**Computed formation energy and density of states near the Fermi level for crystals that contain platinum**

We calculate formation energy and density of states near the Fermi level for 11 crystals that contain platinum with PBEsol, running GPAW 26.7.0, and list the results below. Calculations of this kind leave open whether every crystal here can be made. Some of them exist only on paper.

```
crystal,structure,formation energy (eV/atom),DOS within 0.2 eV of the Fermi level (states/eV per atom)
LaNiPtSi2,I4mm,-0.899,0.437
SrZnGaPt,R3m,-0.606,0.444
CoPtGe,half-Heusler,-0.190,0.566
YInPt,P-62m,-1.030,0.667
TaPt4Ge,P-6m2,-0.373,0.698
Zr2Ti2CoPt,C2/m,-0.565,0.944
CoNiPt,I4mm,-0.035,1.090
Co2PtRh,P3m1,0.066,1.117
Nb3Pt,Pm-3n,-0.418,1.215
Al2Co2CuPt,P-4m2,0.074,1.222
PtIr3,Imm2,0.155,1.396
```

The table shows the density of states near the Fermi level mostly following the formation energy: higher formation energy, higher density of states near the Fermi level. CoPtGe and Zr2Ti2CoPt do not fit the tendency. With the higher formation energy (−0.190 eV/atom against −0.565 eV/atom), CoPtGe still has the lower density of states near the Fermi level (0.566 states/eV per atom against 0.944 states/eV per atom). The comparison of SrZnGaPt with YInPt yields a further exception. Here SrZnGaPt shows the higher formation energy, −0.606 eV/atom against −1.030 eV/atom for YInPt, and still its density of states near the Fermi level is lower, namely 0.444 states/eV per atom rather than 0.667 states/eV per atom.